Films with (010) faces, computed electron affinity, surface energy and ionisation energy

Calculations with PBE in Quantum ESPRESSO gave electron affinity, surface energy and ionisation energy for 17 films with (010) faces. The results are listed below.

```
crystal           crystal structure    film  electron affinity (eV)  surface energy (J/m²)  ionisation energy (eV)
BaCl2(010)                     Pnma   9.4 Å                    1.80                    0.2                    6.86
Sc4AlInN6(010)                 Pmmn   9.4 Å                    2.31                    2.4                    3.49
YScInN3(010)                   Imm2   4.7 Å                    2.49                    0.8                    3.85
AlAgTeSe(010)                    Cc   4.4 Å                    3.29                    0.2                    5.93
MgZnO2(010)                      Cm   8.3 Å                    3.65                    1.1                    5.74
Mg3ZnO4(010)                   C2/m   4.5 Å                    3.68                    2.0                    4.34
GeSnN2(010)                    Ima2  11.7 Å                    3.77                    1.0                    4.45
ZrGeO4(010)                  P2_1/m   3.7 Å                    3.87                    0.6                    7.65
Al2GaIn2P5(010)                  Cm   8.0 Å                    4.06                    0.7                    5.48
AlIn3P4(010)                     Cm  10.3 Å                    4.15                    0.6                    5.33
Zn2Cd3Se3S2(010)                 Cm   8.3 Å                    4.21                    0.3                    5.84
SiO2(010)                    Pna2_1  14.3 Å                    4.28                    1.9                    8.06
AlIn2As2P(010)                   Cm   6.3 Å                    4.58                    0.6                    5.20
Ga4As3P(010)                     Cm   6.0 Å                    4.72                    0.6                    5.10
MgCd3O4(010)                     Cm   7.1 Å                    4.72                    0.8                    5.82
Ga5AsP4(010)                     Cm   5.9 Å                    4.85                    0.7                    5.33
Al2GaAsP2(010)                 Imm2   5.9 Å                    5.02                    0.8                    5.40
```

The electron affinity is largest for Al2GaAsP2(010) (5.02 eV) and smallest for BaCl2(010) (1.80 eV). No clear link between the ionisation energy and the electron affinity appears here. 4 crystals contain arsenic. Their mean electron affinity is 4.79 eV. For the others it is 3.56 eV.